Density of states near the Fermi level and maximum atomic spin moment for a set of point defects in crystals that contain manganese

The following values of the density of states near the Fermi level and maximum atomic spin moment refer to 11 point defects in crystals that contain manganese and were obtained from r2SCAN calculations performed with VASP 6.6.1. Relaxation of the crystal structures had been carried out beforehand with PBEsol.

| crystal | crystal structure | defect | DOS within 0.4 eV of the Fermi level (states/eV per atom) | max. spin moment of an atom (μB) |
|---|---|---|---|---|
| Mn2CdSi | P4/mmm | 25% In | 0.59 | 2.843 |
| MnInO3 | P6_3/mmc | Mn vacancy, cell of 29 atoms | 0.08 | 3.511 |
| La2Mn3Ir3Ge4 | P2/m | 25% In | 0.53 | 3.466 |
| MnB2 | P6/mmm | Cu-doped, cell of 24 atoms | 0.18 | 3.013 |
| MnNi2Sb | Heusler | Mn-on-Ni antisite, cell of 32 atoms | 0.50 | 3.852 |
| CaMg14Mn | Amm2 | C interstitial, cell of 33 atoms | 0.43 | 4.126 |
| MnNiSb | half-Heusler | Mn-on-Ni antisite, cell of 24 atoms | 0.40 | 3.893 |
| MnAu | CsCl type | Mn-on-Au antisite, cell of 32 atoms | 0.49 | 4.108 |
| Sc2MnPt9 | P4/mmm | N interstitial, cell of 25 atoms | 0.57 | 4.073 |
| MnAl2FeRh4 | P4/mmm | Mn-on-Al antisite (site 2 of 2), cell of 32 atoms | 0.25 | 3.852 |
| MnSe2 | Pa-3 | Mn vacancy, cell of 23 atoms | 0.56 | 3.522 |

The maximum atomic spin moment ranges from 2.843 μB for Mn2CdSi with 25% In to 4.126 μB for the C interstitial in CaMg14Mn. For this set of crystals, knowing the density of states near the Fermi level gives little indication of the maximum atomic spin moment.